The following table gives the volume per atom and density of 7 crystals of two elements. The values are results of PBE calculations carried out in VASP. The column of mean atomic mass derives from the formula alone, not from the calculations.

```
crystal    structure  volume per atom (Å³)  density (g/cm³)  mean atomic mass (u)
MnF             C2/c                  15.6             3.93                    37
Li2Sn       I4_1/amd                  19.2             3.82                    44
LiTi       CsCl type                  16.0             2.85                    27
LiCr3     Cu3Au type                  11.4             5.92                    41
Os2Bi    cubic Laves                  18.9            17.31                   196
DyBe            P4mm                  17.5             8.14                    86
MoP          WC type                  14.8             7.13                    63
```

No crystal in the table exceeds Os2Bi in density (17.31 g/cm³), and none falls below LiTi (2.85 g/cm³). The mean atomic mass and the density broadly go together: crystals whose mean atomic mass is higher mostly have a higher density. A departure from this is found for Li2Sn and MnF. Although the mean atomic mass of Li2Sn is higher (44 u versus 37 u), its density is lower (3.82 g/cm³ versus 3.93 g/cm³). Dividing the mean atomic mass in u by the volume per atom in Å³ and multiplying by 1.6605 gives the density in g/cm³.